Lattice parameter b, lattice parameter a, formation energy and density, crystals of space group Imm2 that contain nickel

Calculated lattice parameter b, lattice parameter a, formation energy and density for 6 crystals of space group Imm2 that contain nickel. Method LDA, program VASP.

```json
[
  {"crystal": "CsLuNiO3", "b (Å)": 3.825, "a (Å)": 3.6034, "formation energy (eV/atom)": -1.9575, "density (g/cm³)": 8.3},
  {"crystal": "CoNiIrSi6", "b (Å)": 5.508, "a (Å)": 3.8091, "formation energy (eV/atom)": -0.5633, "density (g/cm³)": 6.6},
  {"crystal": "CoNiRuSi6", "b (Å)": 5.501, "a (Å)": 3.7717, "formation energy (eV/atom)": -0.4954, "density (g/cm³)": 5.4},
  {"crystal": "CoNiPtSi6", "b (Å)": 5.548, "a (Å)": 3.8271, "formation energy (eV/atom)": -0.5407, "density (g/cm³)": 6.6},
  {"crystal": "CoNiOsSi6", "b (Å)": 5.516, "a (Å)": 3.7932, "formation energy (eV/atom)": -0.4425, "density (g/cm³)": 6.6},
  {"crystal": "FeCoNi", "b (Å)": 3.481, "a (Å)": 2.3954, "formation energy (eV/atom)": 0.0284, "density (g/cm³)": 9.5}
]
```

The largest lattice parameter b belongs to CoNiPtSi6 (5.548 Å) and the smallest to FeCoNi (3.481 Å). Where the lattice parameter b is larger, the lattice parameter a is mostly larger too. CoNiOsSi6 and CoNiIrSi6 go against the trend. Lattice parameter b: 5.516 Å and 5.508 Å. Lattice parameter a: 3.7932 Å and 3.8091 Å, so the lattice parameter a of CoNiOsSi6 is smaller.